This table summarises the minimum direct gaps of 6 crystals with the wurtzite structure. The values are not measured but were calculated with LDA in CP2K. These calculations start from structures that had already been relaxed with PBE. The mean atomic mass given in the table is not a result of the calculations but follows directly from the formula.

```
crystal,minimum direct gap (eV),mean atomic mass (u)
ZnO,0.619,40.69
GaN,1.659,41.87
MgTe,2.059,75.95
AlP,2.215,28.98
BP,2.757,20.89
SiC,3.898,20.05
```

In general, the minimum direct gap decreases as the mean atomic mass increases, although the correspondence is not strict. MgTe departs from this trend. Its mean atomic mass is higher than that of ZnO (75.95 u against 40.69 u), yet its minimum direct gap is larger (2.059 eV against 0.619 eV). SiC stands at the upper end of the range, with a minimum direct gap of 3.898 eV, and ZnO at the lower end, with 0.619 eV.